# Calculated maximum atomic spin moments for crystals of space group R3m that contain oxygen

For 17 crystals of space group R3m that contain oxygen, we calculated the maximum atomic spin moments with PBE in Quantum ESPRESSO, and the results are listed in the table. Do not confuse the mean atomic mass with the calculated values. It is taken from the formula.

| crystal | mean atomic mass (u) | max. spin moment of an atom (μB) |
|---|---|---|
| Li2V3MnO8 | 25.0 | 3.67 |
| V3MnAg2O8 | 39.4 | 3.79 |
| VBiO3 | 61.6 | 1.44 |
| ZrRuPb2O6 | 70.3 | 1.09 |
| LuCrFeO4 | 49.5 | 3.44 |
| MgFe4NiO8 | 31.0 | 3.63 |
| LiMnO2 | 23.5 | 3.34 |
| LuGaFeO4 | 52.1 | 3.29 |
| NaLiMgMn3O8 | 24.8 | 2.50 |
| Fe3SbO7 | 36.5 | 3.62 |
| Mg2ZnCuO4 | 30.2 | 0.60 |
| MgCoO2 | 28.8 | 2.40 |
| Fe2SbAsO6 | 40.4 | 3.69 |
| NaFe4BiO8 | 41.7 | 3.36 |
| LuFeCoO4 | 50.5 | 3.67 |
| NaTi4BiO8 | 39.4 | 0.36 |
| MgMnO2 | 27.8 | 3.93 |

Knowing the mean atomic mass of a crystal here tells you little about its maximum atomic spin moment. If we split the table, the 3 crystals that contain bismuth average 1.72 μB in maximum atomic spin moment, and the rest average 3.05 μB. The largest maximum atomic spin moment in the table belongs to MgMnO2, at 3.93 μB, and the smallest to NaTi4BiO8, at 0.36 μB.